### Calculated effective electron mass, minimum direct gap and effective hole mass of crystals that contain tin

Here we compare 14 crystals that contain tin by their effective electron mass, minimum direct gap and effective hole mass. The values are not measured but calculated, with LAK in VASP 6.6.1. The geometries were not relaxed with the method used here but beforehand with PBE+D3(BJ).

\begin{tabular}{lrrrr}
\hline
crystal & structure & electron mass (mₑ) & minimum direct gap (eV) & hole mass (mₑ) \\
\hline
ZnSnO2 & I4mm & 0.2 & 1.724 & 0.548 \\
Sn3Se5S & R3 & 0.3 & 1.305 & 0.627 \\
MgSn3O4 & Amm2 & 0.3 & 2.551 & 0.802 \\
PtSnSe2S2 & P-3m1 & 0.4 & 1.419 & 0.802 \\
Sn3Se2S4 & P3m1 & 0.4 & 1.758 & 0.758 \\
SiSn3Se8 & P-3m1 & 0.4 & 1.241 & 0.703 \\
ZrSn3Se8 & P-3m1 & 0.5 & 0.540 & 0.310 \\
Hf2SnSe3S3 & Cm & 0.5 & 1.427 & 0.556 \\
ZnSnO2 & P4mm & 0.5 & 2.069 & 0.869 \\
ZrSn3Se4S4 & P3m1 & 0.5 & 1.513 & 0.318 \\
Hf3SnSe5S3 & P3m1 & 0.6 & 1.534 & 0.758 \\
ZrSnN2Cl2 & C2/m & 0.7 & 2.191 & 1.697 \\
PtSnSe2S2 & Pm & 0.7 & 0.979 & 0.382 \\
TiSn3SeS7 & P3m1 & 0.9 & 0.681 & 0.247 \\
\hline
\end{tabular}

No crystal in the table exceeds ZrSnN2Cl2 in effective hole mass, which reaches 1.697 mₑ there, and none falls below TiSn3SeS7, at 0.247 mₑ. As a rule, though not always, the crystals whose minimum direct gap is larger are also those whose effective hole mass is larger.

Not every pair fits, however. For ZnSnO2 (I4mm) and PtSnSe2S2 (P-3m1) the minimum direct gap is 1.724 eV and 1.419 eV, and the effective hole mass is 0.548 mₑ and 0.802 mₑ, so the larger minimum direct gap here goes with the smaller effective hole mass. Averaged over the 10 crystals that contain selenium, the effective hole mass is 0.546 mₑ. Over the remaining crystals it is 0.979 mₑ. Calculations of this kind do not show whether all of these crystals can actually be made, and some of them exist only on paper.